**Calculated density, volume per atom and effective electron mass of crystals of space group Pmm2**

The entries in the table are the density, volume per atom and effective electron mass of 12 crystals of space group Pmm2, computed with PBE+D3(BJ) in VASP 6.6.1. The mean atomic mass is simply obtained from the formula, whereas the other values come from the calculations.

| crystal | mean atomic mass (u) | density (g/cm³) | volume per atom (Å³) | electron mass (mₑ) |
|---|---|---|---|---|
| AlB7N8 | 13 | 2.320 | 9.6 | 0.64 |
| GaB3PN3 | 22 | 3.078 | 11.8 | 0.55 |
| Al2Ga3B3N8 | 25 | 3.436 | 12.3 | 0.39 |
| MgZnI2Br2 | 84 | 4.166 | 33.4 | 0.31 |
| MgPbI2Br2 | 108 | 4.536 | 39.4 | 0.98 |
| In2BrClO2 | 63 | 5.019 | 20.8 | 0.29 |
| TiHgCl2O2 | 59 | 5.266 | 18.5 | 0.70 |
| Zr2SiGeO8 | 34 | 5.356 | 10.6 | 0.35 |
| ZnSnO2 | 54 | 5.455 | 16.4 | 0.64 |
| Zn3CdSn2O6 | 53 | 5.646 | 15.7 | 1.58 |
| CdHg3I2Br6 | 121 | 5.694 | 35.2 | 0.23 |
| HfTiGe2O8 | 42 | 6.183 | 11.2 | 0.39 |

Of the crystals listed, MgPbI2Br2 has the largest volume per atom, 39.4 Å³, and AlB7N8 the smallest, 9.6 Å³. As a rule, though not always, a crystal with a higher mean atomic mass also has a larger volume per atom. The trend does not hold for Zr2SiGeO8 and GaB3PN3. With 34 u, Zr2SiGeO8 has the higher mean atomic mass (against 22 u for GaB3PN3), but its volume per atom is smaller: 10.6 Å³ against 11.8 Å³. If we separate the 3 crystals that contain iodine from the others, their mean volume per atom is 36.0 Å³ against 14.1 Å³.